The mean nearest-neighbour distance and surface energy of films with (001) faces

This table contains 9 films with (001) faces together with their mean nearest-neighbour distance and surface energy. None of the values were taken from elsewhere, since I calculated all of them with PBEsol in GPAW.

| crystal | crystal structure | film | mean nearest-neighbour distance (Å) | surface energy (J/m²) |
|---|---|---|---|---|
| KBrO4(001) | I4_1/a | 6.5 Å | 1.8433 | 0.1 |
| PbS(001) | rock salt | 8.9 Å | 2.8506 | 0.3 |
| CdS(001) | rock salt | 13.6 Å | 2.6587 | 0.4 |
| NaTl(001) | Fd-3m | 9.3 Å | 3.2342 | 0.4 |
| YAs(001) | rock salt | 8.7 Å | 2.8292 | 0.8 |
| PdSi(001) | Pnma | 12.2 Å | 2.4226 | 1.8 |
| Fe2CoPd(001) | Cmcm | 8.1 Å | 2.4258 | 2.2 |
| Ta(001) | Pm-3n | 8.5 Å | 2.6286 | 3.0 |
| Mo(001) | bcc | 6.3 Å | 2.5862 | 3.6 |

The surface energy ranges from 0.1 J/m² for KBrO4(001) to 3.6 J/m² for Mo(001). The surface energy and the mean nearest-neighbour distance do not seem to be related in any clear way here.